This table brings together 17 crystals of space group Cmmm that contain oxygen and their band gaps. The numbers come from mBJ calculations run in VASP 6.6.1. The structures used here come from an earlier relaxation with r2SCAN. The mean atomic mass is not a result of the calculations. It follows directly from the formula.

| crystal | mean atomic mass (u) | band gap (eV) |
|---|---|---|
| BiVO4 | 54.0 | 0.41 |
| La4NiO8 | 57.1 | 1.64 |
| NbBiO4 | 61.0 | 1.98 |
| InAsO4 | 42.3 | 2.07 |
| TiGeO4 | 30.7 | 2.53 |
| La4PtO8 | 67.6 | 2.65 |
| ZrGeO4 | 38.0 | 2.88 |
| LuNbO4 | 55.3 | 3.10 |
| YNbO4 | 41.0 | 3.15 |
| Ba2SrHf2TiO9 | 60.7 | 3.46 |
| Zr2HfPb3O9 | 75.1 | 3.49 |
| ZrHf2Pb3O9 | 80.9 | 3.51 |
| HfGeO4 | 52.5 | 3.52 |
| HfSn2Pb3O9 | 78.8 | 3.77 |
| SrZr2PbO6 | 57.3 | 3.77 |
| Sr3ZrHf2O9 | 57.0 | 4.81 |
| Si3SnO8 | 27.6 | 4.97 |

The band gap does not follow the mean atomic mass in any obvious way across this set of crystals. Looking down the band gap column, the largest value belongs to Si3SnO8 (4.97 eV) and the smallest to BiVO4 (0.41 eV). On average, the band gap is 4.01 eV for the 3 crystals that contain strontium and 2.83 eV for the rest.